I calculated the distance to the site's neighbours and change in volume per atom for 8 tin-doped crystals with MACE-MPA-0, using MACE 0.3.16, and list the results below.

\begin{tabular}{lrrrr}
\hline
crystal & crystal structure & defect & mean distance to neighbours (Å) & change in volume (\%) \\
\hline
HfC & P6\_3/mmc & Sn-doped, cell of 32 atoms & 2.25 & 0.68 \\
TaNbC2 & P-6m2 & Sn-doped, cell of 36 atoms & 2.41 & 0.59 \\
MnGaCo2 & Heusler & Sn-doped, cell of 32 atoms & 2.56 & 1.73 \\
Al5Ga3As8 & P3m1 & Sn-doped, cell of 48 atoms & 2.63 & 0.45 \\
Ga2SbAs & Pmm2 & Sn-doped, cell of 24 atoms & 2.64 & 2.21 \\
AlSb & wurtzite & Sn-doped, −0.75\% biaxial strain in the (0001) plane, cell of 36 atoms & 2.68 & 0.30 \\
Ag & fcc & Sn-doped, cell of 27 atoms & 2.98 & 1.07 \\
YAl3 & P6\_3/mmc & Sn-doped, cell of 24 atoms & 3.06 & 1.34 \\
\hline
\end{tabular}

Sn-doped Ga2SbAs has the largest change in volume per atom in the table, at 2.21 %, and Sn-doped AlSb the smallest, at 0.30 %. Sorting by change in volume per atom does not bring the distance to the site's neighbours into any clear order.